## Calculated values of mean nearest-neighbour distance, minimum optical phonon frequency, maximum zone-centre phonon frequency without LO shift and band gap for crystals of space group I-42m

I computed the mean nearest-neighbour distance, minimum optical phonon frequency, maximum zone-centre phonon frequency without LO shift and band gap of 12 crystals of space group I-42m at the r2SCAN level with the unnamed plane-wave code, and the table below summarizes the values.

```
crystal     mean nearest-neighbour distance (Å)  min. optical phonon at Γ (cm⁻¹)  max. phonon at Γ, no LO shift (cm⁻¹)  band gap (eV)
Zn2GaCuTe4                               2.6034                               58                                 200.5          1.131
Zr2HfTiSe8                               2.5684                              −31                                 293.6          0.567
AlAgHg2Se4                               2.5041                               19                                 341.8          0.428
Mg2InAgS4                                2.4696                               58                                 344.0          2.220
HfZnCu2S4                                2.3239                               67                                 372.6          1.472
Be2InCuS4                                2.2056                              110                                 547.1          2.060
HfZnGa2N4                                1.9838                              162                                 741.3          2.599
SrZrAl2O6                                1.9785                             −233                                 768.8          3.275
SrHfAl2O6                                1.9763                             −236                                 772.2          3.729
Na3NbO8                                  1.7487                              −62                                 908.0          3.245
Rb3NbO8                                  1.8621                               42                                 910.6          3.329
K3NbO8                                   1.8310                               44                                 911.6          3.296
```

As a rule, though with some exceptions, I find a larger band gap for crystals whose maximum zone-centre phonon frequency without LO shift is higher. The tendency does not hold for AlAgHg2Se4 and Zn2GaCuTe4. The maximum zone-centre phonon frequency without LO shift of AlAgHg2Se4 is higher (341.8 cm⁻¹, against 200.5 cm⁻¹ for Zn2GaCuTe4). Its band gap is smaller (0.428 eV, against 1.131 eV). In this table I list negative frequencies for imaginary modes. An imaginary frequency shows that the structure is not stable in this form. Some of the crystals considered here exist only on paper, and these calculations do not establish whether they can be made.